We calculated the change in volume per atom, substitution energy and distance to the site's neighbours of 7 silicon-doped crystals with PET-OMAD-S+D3(BJ), using UPET 0.3.1, and the results are collected in the table.

| crystal | crystal structure | defect | change in volume (%) | substitution energy (eV) | mean distance to neighbours (Å) |
|---|---|---|---|---|---|
| SrTiO3 | cubic perovskite | Si-doped, cell of 40 atoms | -2.195 | 1.244 | 1.828 |
| In2SbP | P-4m2 | Si-doped, cell of 32 atoms | -1.536 | 0.798 | 2.536 |
| Al5GaSb6 | P3m1 | Si-doped, cell of 36 atoms | -0.434 | 0.676 | 2.590 |
| BiSb5Te6 | P3m1 | Si-doped, cell of 36 atoms | -1.242 | 0.467 | 2.869 |
| GaP | wurtzite | Si-doped, −0.75% biaxial strain in the (0001) plane, cell of 36 atoms | -0.351 | 0.243 | 2.269 |
| ZnCu2GeS4 | I-42m | Si-doped, cell of 40 atoms | -0.692 | -0.858 | 2.146 |
| Al3BAs4 | Amm2 | Si-doped, cell of 32 atoms | 2.097 | -1.100 | 2.428 |

Of all the crystals listed, Si-doped SrTiO3 has the highest substitution energy (1.244 eV) and Si-doped Al3BAs4 the lowest (-1.100 eV). If we compare the substitution energy with the change in volume per atom, the one generally rises as the other falls, though not in every case. The tendency does not always hold. For Si-doped Al5GaSb6 the substitution energy is 0.676 eV, for Si-doped BiSb5Te6 it is 0.467 eV. The change in volume per atom of Si-doped Al5GaSb6 is -0.434 %, which is larger than the -1.242 % of Si-doped BiSb5Te6.

Each defect is neutral, and its energy is for atoms exchanged with the pure elements.